The table lists the electron affinity and mean nearest-neighbour distance of 11 sheets that contain sulfur. All values were calculated with PBE+D3 in CP2K 2026.2.

| crystal | form | electron affinity (eV) | mean nearest-neighbour distance (Å) |
|---|---|---|---|
| Al2SeS | single layer | 3.938 | 2.392 |
| Bi2S2O | single layer | 4.184 | 2.528 |
| In2SeS | 2 layers | 4.636 | 2.611 |
| Sb4Se5S | single layer | 4.885 | 2.638 |
| InBi2SbS6 | single layer | 5.252 | 2.587 |
| Sb2S3 | 3 layers | 5.256 | 2.724 |
| Bi2Se2S | 2 layers | 5.321 | 2.899 |
| BiSbS3 | single layer | 5.321 | 2.728 |
| SnSeS | single layer | 5.512 | 2.667 |
| Bi2S3 | 2 layers | 5.639 | 2.805 |
| SnS2 | 2 layers | 5.662 | 2.611 |

The electron affinity spans from 3.938 eV for Al2SeS to 5.662 eV for SnS2. In most cases, where the electron affinity is larger, the mean nearest-neighbour distance is larger. SnS2 goes against this. Its electron affinity is larger than that of Sb2S3 (5.662 eV against 5.256 eV). Yet its mean nearest-neighbour distance is smaller (2.611 Å against 2.724 Å).